**Computed volume per atom, effective hole mass and electronic permittivity of crystals that contain tellurium**

This log entry collects the volume per atom, effective hole mass and electronic permittivity of 13 crystals that contain tellurium, calculated at the PBEsol level in the unnamed plane-wave code.

\begin{tabular}{lrrrr}
\hline
crystal & structure & volume per atom (Å³) & hole mass (mₑ) & electronic relative permittivity \\
\hline
LiTaTeO6 & Imma & 14.9 & 1.3 & 3.93 \\
KNaAl2Te4 & I422 & 29.6 & 0.5 & 7.27 \\
Cs2TeCl6 & Fm-3m & 31.6 & 2.1 & 3.39 \\
ZnBe2Cd3Te6 & P1 & 28.6 & 0.2 & 8.52 \\
CdPbTe2 & Pmc2\_1 & 38.3 & 0.4 & 9.69 \\
SrPtTeO6 & P312 & 14.1 & 2.7 & 4.48 \\
Li2ZnGeTe2Se2 & P1 & 25.9 & 0.3 & 7.47 \\
Li2Al2TeSe3 & C2 & 24.4 & 0.5 & 5.48 \\
K2AlInTe4 & I-42m & 32.3 & 0.6 & 7.35 \\
AlAgSiTe4 & I-4 & 29.5 & 0.3 & 10.73 \\
Mg2Cd2Te3Se & C2 & 32.0 & 0.3 & 6.74 \\
Li2YSbTeSe3 & Pm & 23.7 & 0.3 & 10.74 \\
Li2YSbTe3Se & Pm & 26.3 & 0.3 & 12.30 \\
\hline
\end{tabular}

The highest electronic permittivity in the table belongs to Li2YSbTe3Se (12.30), the lowest electronic permittivity to Cs2TeCl6 (3.39). On the whole, electronic permittivity and effective hole mass move in opposite directions. Where the electronic permittivity is higher, the effective hole mass is mostly smaller. Not every pair follows the tendency. The electronic permittivity of CdPbTe2 is higher than that of Mg2Cd2Te3Se (9.69 versus 6.74), while its effective hole mass of 0.4 mₑ is larger than the 0.3 mₑ of Mg2Cd2Te3Se. Not all of these crystals are known to be makeable, and calculations like these cannot tell. Some are paper crystals only.